**Mean nearest-neighbour distance and density of states near the Fermi level across films with (110) faces**

This entry collects mean nearest-neighbour distance and density of states near the Fermi level of 12 films with (110) faces. We calculated everything with PBE, using SIESTA.

| crystal | crystal structure | film | mean nearest-neighbour distance (Å) | DOS within 0.2 eV of the Fermi level (states/eV per atom) |
|---|---|---|---|---|
| Cu(110) | fcc | 8.9 Å | 2.5170 | 0.28 |
| CdTe(110) | rock salt | 10.7 Å | 2.9786 | 0.36 |
| Mg2CuAu(110) | – | 9 Å, Cu at the surface | 2.7645 | 0.40 |
| Li(110) | fcc | 6.1 Å | 2.9728 | 0.55 |
| Al2CoIr(110) | – | 8 Å, Al at the surface | 2.5009 | 0.65 |
| TiRu(110) | CsCl type | 4.4 Å | 2.5352 | 0.77 |
| WP(110) | I4_1md | 5.7 Å | 2.3986 | 0.77 |
| Zr2ZnPd(110) | – | 10 Å, Pd at the surface | 2.8642 | 1.25 |
| Ru(110) | fcc | 8.1 Å | 2.5766 | 1.28 |
| Ti2ZnSn(110) | Pmmm | 4.7 Å | 2.7561 | 1.34 |
| Ta(110) | bcc | 20.9 Å | 2.8377 | 1.34 |
| NiIrRu2(110) | – | 8 Å, Ni at the surface | 2.5382 | 1.48 |

The density of states near the Fermi level of NiIrRu2(110) is highest in the table at 1.48 states/eV per atom, while that of Cu(110) is lowest at 0.28 states/eV per atom. Sorting by density of states near the Fermi level leaves the mean nearest-neighbour distance column without any clear trend. If we group the 3 crystals that contain ruthenium on their own, their density of states near the Fermi level averages 1.18 states/eV per atom. The others average 0.77 states/eV per atom.